### Band gaps of crystals that contain cadmium

The table lists band gaps for 13 crystals that contain cadmium, calculated with WC in GPAW. The crystal structures were relaxed beforehand with PBEsol. Mean atomic mass is fixed by the formula, so it is not a result of these calculations. Measured band gaps are usually larger than those calculated with WC.

| crystal | band gap (eV) | mean atomic mass (u) |
|---|---|---|
| HgCdTe2 (P-4m2) | 0.000 | 142 |
| CdCu2PbTe4 (I-42m) | 0.000 | 120 |
| Cd3HgTe2SeS (P3m1) | 0.000 | 113 |
| MgCd2Te3 (I-4m2) | 1.132 | 105 |
| Cd4Te2SeS (Cm) | 0.374 | 102 |
| MgCd2Se3 (I-4m2) | 1.037 | 81 |
| Mg2Cd2Te2SeS (Pmm2) | 1.091 | 80 |
| MgCdSe2 (P-6m2) | 0.151 | 74 |
| CdS (zinc blende) | 1.002 | 72 |
| CdZnS2 (P-4m2) | 1.320 | 60 |
| Cd3Te3O10 (P2_1) | 2.074 | 55 |
| ZnCdRh4O8 (F-43m) | 0.698 | 51 |
| Mg4ZnCdO6 (Cm) | 2.113 | 31 |

The 3 crystals that contain oxygen have a mean band gap of 1.628 eV, the others one of 0.611 eV. The mean atomic mass and the band gap tend to move in opposite directions: a higher mean atomic mass mostly comes with a smaller band gap. An exception: MgCd2Te3 has a higher mean atomic mass than MgCdSe2 (105 u against 74 u), while its band gap is larger (1.132 eV against 0.151 eV).